# A survey of minimum optical phonon frequency, maximum zone-centre phonon frequency without LO shift and mean nearest-neighbour distance in crystals of four elements

For 9 crystals of four elements we collect here the minimum optical phonon frequency, maximum zone-centre phonon frequency without LO shift and mean nearest-neighbour distance, obtained from calculations with MACE-MPA-0 in MACE 0.3.16.

```
crystal	structure	min. optical phonon at Γ (cm⁻¹)	max. phonon at Γ, no LO shift (cm⁻¹)	mean nearest-neighbour distance (Å)
Y2TiMnO6	P4/mmm	-154.18	694.4	2.078
LiCrAsBr	P3m1	75.95	265.1	2.616
CuRu2P2I2	F-43m	46.22	326.9	2.402
LuTiAl2O6	P4/mmm	-282.67	842.1	1.974
Cu4SiSnO8	P2/m	46.54	673.2	1.907
Sr6GeCO2	Imm2	-35.07	300.9	2.626
MgScSe2I	I-4m2	50.27	276.7	2.693
LaScAl2O6	P4/nbm	-251.83	873.4	1.969
Cd2Co3Ni3C2	Pmmm	73.16	484.2	2.073
```

As a rule, crystals with a higher minimum optical phonon frequency tend to have a lower maximum zone-centre phonon frequency without LO shift, though the tendency is not strict. Compare Cu4SiSnO8 with Sr6GeCO2. Although Cu4SiSnO8 has the higher minimum optical phonon frequency (46.54 cm⁻¹ versus -35.07 cm⁻¹), its maximum zone-centre phonon frequency without LO shift of 673.2 cm⁻¹ is higher than that of Sr6GeCO2, which is 300.9 cm⁻¹. If we separate out the 5 crystals that contain oxygen, their mean minimum optical phonon frequency comes to -135.44 cm⁻¹, while the rest average 61.40 cm⁻¹. In this set, no crystal exceeds LiCrAsBr in minimum optical phonon frequency (75.95 cm⁻¹), and none falls below LuTiAl2O6 (-282.67 cm⁻¹). Compare CuRu2P2I2 and Cu4SiSnO8: the minimum optical phonon frequency is 46.22 cm⁻¹ and 46.54 cm⁻¹, nearly identical, whereas the maximum zone-centre phonon frequency without LO shift is 326.9 cm⁻¹ and 673.2 cm⁻¹.

By convention, imaginary phonon frequencies are reported as negative numbers, as in the table here. Any such entry means that the structure is not stable in the given form.